# Films that contain ruthenium: work function and density of states near the Fermi level

We report here the work function and density of states near the Fermi level of 18 films that contain ruthenium. Each value comes from an LDA calculation run in VASP.

```json
[
  {"crystal": "NiRu(100)", "crystal structure": "C2/m", "film": "4.2 Å", "work function (eV)": 5.3, "DOS within 0.2 eV of the Fermi level (states/eV per atom)": 1.76},
  {"crystal": "NiRu2(111)", "crystal structure": "–", "film": "13 Å, Ni at the surface", "work function (eV)": 5.1, "DOS within 0.2 eV of the Fermi level (states/eV per atom)": 1.47},
  {"crystal": "NiIrRu2(110)", "crystal structure": "–", "film": "8 Å, Ni at the surface", "work function (eV)": 5.2, "DOS within 0.2 eV of the Fermi level (states/eV per atom)": 1.43},
  {"crystal": "NiRhRu2(100)", "crystal structure": "–", "film": "8 Å, Rh at the surface", "work function (eV)": 5.6, "DOS within 0.2 eV of the Fermi level (states/eV per atom)": 1.42},
  {"crystal": "IrRu2Ge(110)", "crystal structure": "–", "film": "8 Å, Ge at the surface", "work function (eV)": 4.8, "DOS within 0.2 eV of the Fermi level (states/eV per atom)": 1.24},
  {"crystal": "PdRu3(10-10)", "crystal structure": "–", "film": "9 Å, Pd at the surface", "work function (eV)": 5.3, "DOS within 0.2 eV of the Fermi level (states/eV per atom)": 1.22},
  {"crystal": "IrRu(110)", "crystal structure": "–", "film": "8 Å, Ir at the surface", "work function (eV)": 5.6, "DOS within 0.2 eV of the Fermi level (states/eV per atom)": 1.21},
  {"crystal": "PdRu2(111)", "crystal structure": "–", "film": "13 Å, Pd at the surface", "work function (eV)": 5.3, "DOS within 0.2 eV of the Fermi level (states/eV per atom)": 1.20},
  {"crystal": "NiCuRu2(100)", "crystal structure": "–", "film": "8 Å, Cu at the surface", "work function (eV)": 5.1, "DOS within 0.2 eV of the Fermi level (states/eV per atom)": 1.09},
  {"crystal": "Ru3Mo(10-10)", "crystal structure": "–", "film": "9 Å, Mo at the surface", "work function (eV)": 4.5, "DOS within 0.2 eV of the Fermi level (states/eV per atom)": 1.06},
  {"crystal": "AlGaRu2(110)", "crystal structure": "–", "film": "8 Å, Ga at the surface", "work function (eV)": 5.0, "DOS within 0.2 eV of the Fermi level (states/eV per atom)": 0.93},
  {"crystal": "FeCoRuSi(110)", "crystal structure": "F-43m", "film": "4.0 Å", "work function (eV)": 5.1, "DOS within 0.2 eV of the Fermi level (states/eV per atom)": 0.89},
  {"crystal": "TiAlRu2(110)", "crystal structure": "–", "film": "8 Å, Ti at the surface", "work function (eV)": 5.1, "DOS within 0.2 eV of the Fermi level (states/eV per atom)": 0.80},
  {"crystal": "TiRu(110)", "crystal structure": "–", "film": "9 Å, Ru at the surface", "work function (eV)": 4.9, "DOS within 0.2 eV of the Fermi level (states/eV per atom)": 0.73},
  {"crystal": "Ti2NiRu(110)", "crystal structure": "–", "film": "9 Å, Ni at the surface", "work function (eV)": 4.3, "DOS within 0.2 eV of the Fermi level (states/eV per atom)": 0.71},
  {"crystal": "RuWN2(11-20)", "crystal structure": "P3m1", "film": "5.6 Å", "work function (eV)": 4.6, "DOS within 0.2 eV of the Fermi level (states/eV per atom)": 0.67},
  {"crystal": "Pt2IrRuSi4(100)", "crystal structure": "–", "film": "7 Å, Ru at the surface", "work function (eV)": 5.0, "DOS within 0.2 eV of the Fermi level (states/eV per atom)": 0.52},
  {"crystal": "Al6NiRu(11-20)", "crystal structure": "P-6m2", "film": "6.3 Å", "work function (eV)": 4.7, "DOS within 0.2 eV of the Fermi level (states/eV per atom)": 0.32}
]
```

When the crystals are compared pairwise, the one with the larger work function mostly has the higher density of states near the Fermi level too. An exception is found in FeCoRuSi(110) and IrRu2Ge(110). The work function is 5.1 eV for FeCoRuSi(110) and 4.8 eV for IrRu2Ge(110), so FeCoRuSi(110) has the larger work function, while its density of states near the Fermi level, 0.89 states/eV per atom, is lower than that of IrRu2Ge(110), 1.24 states/eV per atom. Crystals that contain aluminium, of which there are 3, show a mean density of states near the Fermi level of 0.68 states/eV per atom, while the other crystals average 1.11 states/eV per atom. The density of states near the Fermi level ranges from 0.32 states/eV per atom for Al6NiRu(11-20) to 1.76 states/eV per atom for NiRu(100).